Below are 6 crystals of four elements. For each, the table gives maximum zone-centre phonon frequency without LO shift and minimum optical phonon frequency as calculated with BLYP+D3 in SIESTA 5.4.2.

```json
[
  {"crystal": "Al2GaAsP2", "structure": "I-4m2", "max. phonon at Γ, no LO shift (cm⁻¹)": 435.9, "min. optical phonon at Γ (cm⁻¹)": 100},
  {"crystal": "Al2GaSb2As", "structure": "I-4m2", "max. phonon at Γ, no LO shift (cm⁻¹)": 341.4, "min. optical phonon at Γ (cm⁻¹)": 63},
  {"crystal": "Rb2K2Br2O", "structure": "I4/mmm", "max. phonon at Γ, no LO shift (cm⁻¹)": 237.2, "min. optical phonon at Γ (cm⁻¹)": 46},
  {"crystal": "ZnCdTeSe", "structure": "Pmm2", "max. phonon at Γ, no LO shift (cm⁻¹)": 191.2, "min. optical phonon at Γ (cm⁻¹)": 37},
  {"crystal": "Cs2Rb2Br2O", "structure": "I4/mmm", "max. phonon at Γ, no LO shift (cm⁻¹)": 155.2, "min. optical phonon at Γ (cm⁻¹)": 32},
  {"crystal": "ZnPbTeSe", "structure": "Pmm2", "max. phonon at Γ, no LO shift (cm⁻¹)": 203.5, "min. optical phonon at Γ (cm⁻¹)": -75}
]
```

The highest maximum zone-centre phonon frequency without LO shift is that of Al2GaAsP2, at 435.9 cm⁻¹. The lowest maximum zone-centre phonon frequency without LO shift is that of Cs2Rb2Br2O, at 155.2 cm⁻¹. The maximum zone-centre phonon frequency without LO shift follows the minimum optical phonon frequency in most cases. A higher minimum optical phonon frequency tends to mean a higher maximum zone-centre phonon frequency without LO shift. ZnCdTeSe goes against this: its minimum optical phonon frequency is higher than that of ZnPbTeSe (37 cm⁻¹ against −75 cm⁻¹), yet its maximum zone-centre phonon frequency without LO shift is lower (191.2 cm⁻¹ against 203.5 cm⁻¹). A negative value in this table stands for an imaginary phonon frequency. It means the structure is not stable in this form. The calculations say nothing about whether all these crystals can be made. Several are hypothetical.